## Band gap and effective electron mass across a set of crystals of space group C222

What follows is a table of 7 crystals of space group C222 together with their band gap and effective electron mass. The values are not measured but calculated, using PBEsol as implemented in GPAW 26.7.0. Before these calculations were made, the structures had been relaxed with a different method, r2SCAN. Unlike the other columns, the mean atomic mass requires no calculation of this kind, since it is fixed by the formula alone.

```
crystal	band gap (eV)	electron mass (mₑ)	mean atomic mass (u)
ZnBe2F6	5.922	0.76	21.9
ZnBe2Cl6	4.650	0.63	32.9
ZnBe2Br6	3.421	0.41	62.5
Si2SnO6	3.332	1.43	30.1
AlGa2In2P5	1.281	0.12	55.1
Mg3Te2Se	1.068	0.15	67.8
Zn3Te2Se	0.320	0.05	88.4
```

The band gaps range from 0.320 eV for Zn3Te2Se up to 5.922 eV for ZnBe2F6. Comparing the band gap with the mean atomic mass, one finds that a larger band gap goes with a lower mean atomic mass in most of the table. Compare ZnBe2Cl6 and Si2SnO6. Although the band gap of ZnBe2Cl6 is larger (4.650 eV against 3.332 eV), its mean atomic mass (32.9 u) is higher than the 30.1 u of Si2SnO6. Among the 3 crystals that contain beryllium, the band gap is 4.664 eV on average, while the remaining crystals give a mean of 1.500 eV. Where a single element is replaced by the next one down its group, the band gap falls each time, as the series ZnBe2F6 5.922 eV, ZnBe2Cl6 4.650 eV, ZnBe2Br6 3.421 eV shows.